Calculated bulk modulus and Fermi velocity for crystals that contain arsenic

The table below lists the bulk modulus and Fermi velocity of 11 crystals that contain arsenic, which I calculated with PBEsol in VASP. Unlike the other columns, the mean atomic mass follows directly from the formula.

```
crystal     structure  mean atomic mass (u)  bulk modulus (GPa)  mean Fermi velocity (×10⁵ m/s)
Zn2AsI           P3m1                 83.15                  31                             5.1
LiAs           P4/mmm                 40.93                  58                            13.5
GaTlAs2        P4/mmm                105.99                  61                             8.7
Al2SbAs          Pmm2                 62.66                  61                            10.4
In2SbAs        P4/mmm                106.58                  62                             7.9
BiAs        NiAs type                141.95                  66                             7.3
Cd2AsH         P4/mmm                 75.19                  70                             7.8
GaBAs2           R-3m                 57.59                  86                            10.1
Al2AsN          P-4m2                 35.72                 114                             5.3
BAs         rock salt                 42.87                 145                            12.2
FeSiAs   half-Heusler                 52.95                 156                             3.8
```

Of all entries, LiAs comes out with the highest Fermi velocity (13.5 ×10⁵ m/s). The lowest Fermi velocity is that of FeSiAs, at 3.8 ×10⁵ m/s. Set side by side, the Fermi velocities and bulk moduli of these crystals show no clear pattern.